### Calculated density and mean nearest-neighbour distance for crystals that contain palladium

Values of density and mean nearest-neighbour distance for 10 crystals that contain palladium follow. They were calculated with PET-OMat-S in UPET 0.3.1. The formula alone gives the mean atomic mass. It is not a calculated result.

```
crystal              density (g/cm³)  mean atomic mass (u)  mean nearest-neighbour distance (Å)
Pd2Pt3 (R-3m)                   17.2                159.62                               2.7867
ZnNiAuPd (P4_222)               12.3                106.87                               2.6341
AgPd3 (I4/mmm)                  11.2                106.78                               2.7995
PdPtSiGe (Pm)                   10.4                100.55                               2.4823
MnFe2Ni6Pd3 (Pm)                 9.3                 69.84                               2.5204
Ga7Pd3 (Im-3m)                   7.5                 80.73                               2.6207
Co3Pd2Si3Ge2 (Cmmm)              7.5                 61.92                               2.3921
MgPd4O8 (R-3m)                   5.7                 44.46                               2.0606
Co3Pd2Si10 (R-3m)                5.3                 44.70                               2.3429
Rb2HgPdI6 (I4/mmm)               4.7                123.93                               2.9936
```

At 2.9936 Å, the mean nearest-neighbour distance of Rb2HgPdI6 is the largest mean nearest-neighbour distance in the table. At 2.0606 Å, that of MgPd4O8 is the smallest mean nearest-neighbour distance. In most cases a crystal with a higher mean atomic mass also has a larger mean nearest-neighbour distance. Pd2Pt3 is an exception: its mean atomic mass is higher than that of AgPd3 (159.62 u against 106.78 u), yet its mean nearest-neighbour distance is smaller (2.7867 Å against 2.7995 Å).